# Crystals of four elements: formation energy, volume per atom and band gap on the k-point mesh

Here we turn to 7 crystals of four elements. Their formation energy, volume per atom and band gap on the k-point mesh, as calculated with PBE+U in VASP, are listed in the table that follows. Zero stands for any gap under 0.1 eV. We should add that the mean atomic mass does not come from the calculations, since it is fixed by the chemical formula alone.

| crystal | formation energy (eV/atom) | mean atomic mass (u) | volume per atom (Å³) | gap on the k-point mesh (eV) |
|---|---|---|---|---|
| Cs2VTlF6 (R-3m) | -2.97 | 64 | 20.9 | 2.6 |
| EuAl6InCu5 (Imm2) | -0.25 | 57 | 16.0 | 0.0 |
| Mg2CoBiO6 (Cmcm) | -1.90 | 41 | 13.2 | 0.2 |
| Eu2HfTiO6 (Fm-3m) | -3.64 | 63 | 13.2 | 0.9 |
| SrCoNiF7 (C2) | -2.84 | 34 | 12.8 | 1.6 |
| Nb2CdNi2O9 (Cmc2_1) | -1.98 | 40 | 12.6 | 0.0 |
| MgCr2P4O14 (P-1) | -2.67 | 23 | 11.8 | 2.5 |

The table suggests that the band gap on the k-point mesh generally runs against the formation energy: crystals whose formation energy is higher mostly have a band gap on the k-point mesh that is smaller. Looking closely, MgCr2P4O14 and Eu2HfTiO6 do not fit the pattern. The formation energy is -2.67 eV/atom for MgCr2P4O14 and -3.64 eV/atom for Eu2HfTiO6, while the band gap on the k-point mesh is 2.5 eV for MgCr2P4O14 and 0.9 eV for Eu2HfTiO6, so the band gap on the k-point mesh of MgCr2P4O14 is larger.